Crystals that contain platinum: mean nearest-neighbour distance and density

For 12 crystals that contain platinum I calculated mean nearest-neighbour distance and density with PET-OMat-S. The runs were done in UPET 0.3.1, and the results are in the table. Note on the mass column: it is determined by the formula and involves no calculation.

| crystal | structure | mean nearest-neighbour distance (Å) | mean atomic mass (u) | density (g/cm³) |
|---|---|---|---|---|
| Hg2Pt | P4/mmm | 2.84 | 199 | 14.17 |
| ScGaPt2 | Heusler | 2.78 | 126 | 12.71 |
| Fe4Ni7Pt5 | Cmm2 | 2.56 | 101 | 13.12 |
| Co2NiPtB2 | Fmm2 | 2.17 | 66 | 11.24 |
| Pd5Pt3Mo4 | C2 | 2.74 | 125 | 13.67 |
| NiPt2RuSi4 | Pm | 2.40 | 83 | 9.68 |
| NiPtSi2 | Pmc2_1 | 2.33 | 77 | 9.39 |
| PtRu7 | Fmm2 | 2.66 | 113 | 13.42 |
| PdPtP | P-62m | 2.38 | 111 | 12.30 |
| PtBi4 | P4/nbm | 2.97 | 206 | 11.97 |
| GaPt | Amm2 | 2.60 | 132 | 12.60 |
| GdPt2 | cubic Laves | 2.89 | 182 | 15.77 |

- There is a positive tendency between mean nearest-neighbour distance and mean atomic mass. Where the mean nearest-neighbour distance is larger, the mean atomic mass is mostly higher too.
- The tendency breaks for Pd5Pt3Mo4 and GaPt. Although the mean nearest-neighbour distance of Pd5Pt3Mo4 (2.74 Å) is larger than that of GaPt (2.60 Å), the mean atomic mass of Pd5Pt3Mo4 (125 u) is lower than that of GaPt (132 u).
- Of all entries, PtBi4 has the largest mean nearest-neighbour distance, at 2.97 Å. Co2NiPtB2 has the smallest, at 2.17 Å.